## Volume per atom, elastic constant C11 and Debye temperature of crystals of the Cu3Au type

Listed below are the volume per atom, elastic constant C11 and Debye temperature of 6 crystals of the Cu3Au type, as calculated using r2SCAN+SOC and the unnamed code.

| crystal | volume per atom (Å³) | C11 (GPa) | elastic Debye temperature (K) |
|---|---|---|---|
| TiPd3 | 14.8 | 284.31 | 406.01 |
| TaIr3 | 14.8 | 575.04 | 437.38 |
| ZrIr3 | 15.5 | 436.01 | 399.86 |
| LaPd3 | 18.5 | 179.22 | 272.69 |
| LuIn3 | 23.7 | 98.92 | 201.13 |
| LaIn3 | 27.1 | 93.07 | 224.69 |

In general, a higher Debye temperature is accompanied by a smaller volume per atom. One departure from the trend involves LaIn3 and LuIn3: LaIn3 has the higher Debye temperature of the two (224.69 K versus 201.13 K) but the larger volume per atom (27.1 Å³ versus 23.7 Å³).